Here you find 13 crystals of space group P2/m that contain tin with their volume per atom and lattice parameter b, all calculated with LDA using SIESTA.

```json
[
  {"crystal": "Au3SnSb", "volume per atom (Å³)": 22.17, "b (Å)": 4.7090},
  {"crystal": "Li3PtSn4", "volume per atom (Å³)": 20.45, "b (Å)": 4.5340},
  {"crystal": "Ag3PtSn4", "volume per atom (Å³)": 21.46, "b (Å)": 4.2482},
  {"crystal": "Au3PtSn4", "volume per atom (Å³)": 21.53, "b (Å)": 4.2359},
  {"crystal": "Sn2Pb2P2BrCl", "volume per atom (Å³)": 26.09, "b (Å)": 4.1398},
  {"crystal": "PtSnTe4", "volume per atom (Å³)": 26.91, "b (Å)": 4.1385},
  {"crystal": "Cu3PtSn4", "volume per atom (Å³)": 18.47, "b (Å)": 4.1380},
  {"crystal": "PtSnTe2S2", "volume per atom (Å³)": 23.62, "b (Å)": 3.9145},
  {"crystal": "HfSnSe2S2", "volume per atom (Å³)": 22.85, "b (Å)": 3.6790},
  {"crystal": "TiSnSe4", "volume per atom (Å³)": 23.02, "b (Å)": 3.6362},
  {"crystal": "TaSnSe4", "volume per atom (Å³)": 23.88, "b (Å)": 3.6330},
  {"crystal": "VMoSn2Se8", "volume per atom (Å³)": 22.28, "b (Å)": 3.5188},
  {"crystal": "HfSn3O8", "volume per atom (Å³)": 12.08, "b (Å)": 3.2095}
]
```

Of all entries, PtSnTe4 has the largest volume per atom, at 26.91 Å³, and HfSn3O8 the smallest, at 12.08 Å³. The volume per atom and lattice parameter b columns show no clear relation to each other.

I find Au3SnSb and VMoSn2Se8 nearly matched in volume per atom (22.17 Å³, 22.28 Å³), while their lattice parameter b values (4.7090 Å, 3.5188 Å) are clearly different. I find a steady rise in the volume per atom along Cu3PtSn4 18.47 Å³, Ag3PtSn4 21.46 Å³, Au3PtSn4 21.53 Å³, a series in which just one element moves down a group.